## The mean nearest-neighbour distance and density of some crystals that contain silicon

For 16 crystals that contain silicon, we worked out the mean nearest-neighbour distance and density. The method was PET-OMat-S, and the program was UPET. The table shows the values. Unlike the other columns, the mean atomic mass is not calculated. It is taken from the formula.

```
crystal	structure	mean nearest-neighbour distance (Å)	mean atomic mass (u)	density (g/cm³)
HfSiO4	P2	1.716	45.1	4.388
Li2TiSiO5	P4/nmm	1.758	18.9	3.003
Si3Ge3N8	P-6	1.775	29.6	4.232
PtSi2SnC2	Imm2	2.005	65.7	7.582
Si5Ge2C	I-4	2.117	37.2	3.444
Nb2SiC	R-3m	2.340	56.5	6.511
Ni2Pd3PtSi3	Amm2	2.378	79.6	9.825
Ti2NiPtSi2	P-4m2	2.454	67.6	7.110
GaCuSi	P-43m	2.467	53.8	5.533
ZrTiPd2Si4	Pm	2.502	58.0	6.132
TiIr6SiGe5	P-6m2	2.511	122.5	12.791
La2NiSi6	Amm2	2.513	56.1	4.757
MoSi	Cmmm	2.514	62.0	7.069
TaNbSi4	F222	2.566	64.4	7.239
TiSiGe	P2	2.594	49.5	5.424
BaSi2	I4_1/amd	2.667	64.5	4.159
```

The highest density belongs to TiIr6SiGe5, with 12.791 g/cm³. The lowest density belongs to Li2TiSiO5, with 3.003 g/cm³. There is a trend in the table. Crystals with a higher mean atomic mass tend to have a higher density. BaSi2 and GaCuSi go against this trend. The mean atomic mass of BaSi2 is higher (64.5 u against 53.8 u). But its density is lower (4.159 g/cm³ against 5.533 g/cm³). Density is mass per volume. BaSi2 has heavier atoms, but its volume per atom is 25.75 Å³, while that of GaCuSi is 16.14 Å³. This is why BaSi2 is less dense. Of the crystals in the table, 3 contain platinum. On average, their density is 8.172 g/cm³. For the remaining ones it is 5.745 g/cm³.